### Calculated densities of states near the Fermi level of crystals that contain silicon

For 12 crystals that contain silicon we have calculated the densities of states near the Fermi level with PBEsol, using FLEUR, and the results are collected in the following table. The mean atomic mass in the table is not a result of the calculations. It follows directly from the formula.

| crystal | DOS within 0.2 eV of the Fermi level (states/eV per atom) | mean atomic mass (u) |
|---|---|---|
| Ag3Pt3Si2 (Pmmm) | 0.5 | 120.6 |
| NiIr2SiGe2 (P3m1) | 0.5 | 102.7 |
| Ni2PdPt3Si3 (Amm2) | 0.2 | 99.3 |
| Hf2Ni2Si3Ge (Pm) | 0.5 | 78.9 |
| Zr3Co3SiGe2 (P-6) | 0.7 | 69.3 |
| Ti3PtSi4 (Pm) | 0.6 | 56.4 |
| TaCr3Si4 (R3) | 0.9 | 56.2 |
| CoNiSiGe (Pmc2_1) | 0.4 | 54.6 |
| Si3Ge3SnC (Amm2) | 0.2 | 54.1 |
| FeNi3Si4 (R3) | 0.4 | 43.0 |
| TiNbSi4 (F222) | 0.3 | 42.2 |
| FeSi (rock salt) | 1.4 | 42.0 |

One looks in vain here for a clear link between the density of states near the Fermi level and the mean atomic mass.